# Screening of crystals that contain zinc: volume per atom, density and maximum zone-centre phonon frequency without LO shift

The table below lists the volume per atom, density and maximum zone-centre phonon frequency without LO shift of 15 crystals that contain zinc, calculated with r2SCAN in the unnamed plane-wave code.

```
crystal	structure	volume per atom (Å³)	density (g/cm³)	max. phonon at Γ, no LO shift (cm⁻¹)
K4ZnP2	R-3m	34.154	2.0	418.70
ZnHg3Te4	P-43m	33.628	7.3	160.31
MgZnCd2Te4	Amm2	33.131	5.2	256.73
ZnCdSb4	F222	29.920	6.1	176.95
ZnCd5Se3S3	P3m1	26.035	5.1	316.49
Zn3CdSe4	P3m1	24.194	5.4	235.54
ZnCd3S4	P-43m	23.799	4.6	299.18
MgZn3Se4	P3m1	23.598	4.7	320.74
MgZn3SeS3	R3m	21.104	3.9	357.62
Zn3CdS4	P3m1	20.928	4.3	344.25
MgZn3S4	P3m1	20.325	3.6	394.39
MgZn	Pmma	17.309	4.3	284.96
MgZnCd2O4	Amm2	13.876	5.7	517.59
MgZn3O4	P3m1	11.810	5.0	603.79
ZnGa2O4	spinel	10.315	6.2	709.23
```

An inverse relation between volume per atom and maximum zone-centre phonon frequency without LO shift is apparent. Crystals whose volume per atom is larger generally have a lower maximum zone-centre phonon frequency without LO shift, though not in every case. One departure from the trend concerns K4ZnP2 and MgZn. With 34.154 Å³ against 17.309 Å³, K4ZnP2 has the larger volume per atom, but its maximum zone-centre phonon frequency without LO shift (418.70 cm⁻¹) is higher than that of MgZn (284.96 cm⁻¹). Averaged over the 3 crystals that contain oxygen, the maximum zone-centre phonon frequency without LO shift is 610.20 cm⁻¹. The remaining crystals average 297.15 cm⁻¹. With volume per atom values of 34.154 Å³ and 33.628 Å³, K4ZnP2 and ZnHg3Te4 are almost indistinguishable in this respect, whereas their maximum zone-centre phonon frequency without LO shift values, 418.70 cm⁻¹ and 160.31 cm⁻¹, are clearly distinct. Among the crystals in the table, ZnGa2O4 has the highest maximum zone-centre phonon frequency without LO shift, at 709.23 cm⁻¹, and ZnHg3Te4 has the lowest maximum zone-centre phonon frequency without LO shift, at 160.31 cm⁻¹.